### Films with (100) faces that contain nitrogen: mean nearest-neighbour distance, density of states near the Fermi level and surface energy

This brief covers 8 films with (100) faces that contain nitrogen. Their mean nearest-neighbour distance, density of states near the Fermi level and surface energy were calculated with PBEsol, run in the unnamed plane-wave code.

| crystal | crystal structure | film | mean nearest-neighbour distance (Å) | DOS within 0.2 eV of the Fermi level (states/eV per atom) | surface energy (J/m²) |
|---|---|---|---|---|---|
| Nb4CN2(100) | I-4m2 | 4.4 Å | 2.131 | 0.6 | 1.86 |
| Ti3Cr2N5(100) | C2/m | 12.6 Å | 1.982 | 0.5 | 2.61 |
| WMoN2(100) | Pmm2 | 10.0 Å | 2.123 | 0.5 | 2.15 |
| Ga3Sb2N(100) | I-4m2 | 5.8 Å | 2.301 | 0.2 | 0.42 |
| Cs2NF(100) | Imm2 | 5.6 Å | 2.475 | 1.3 | -1.13 |
| Zr3HfN4(100) | Imm2 | 4.7 Å | 2.106 | 0.7 | 2.78 |
| Nb2V2CN3(100) | Imm2 | 5.7 Å | 1.999 | 0.7 | 3.12 |
| Ti2N(100) | I4_1/amd | 4.1 Å | 2.043 | 0.6 | 2.04 |

Cs2NF(100) has the largest mean nearest-neighbour distance (2.475 Å), while Ti3Cr2N5(100) has the smallest mean nearest-neighbour distance (1.982 Å). Where the surface energy is higher, the mean nearest-neighbour distance is mostly smaller. Compare WMoN2(100) with Ti2N(100): the surface energy is 2.15 J/m² against 2.04 J/m², so higher for WMoN2(100), while the mean nearest-neighbour distance of WMoN2(100) is larger, 2.123 Å against 2.043 Å.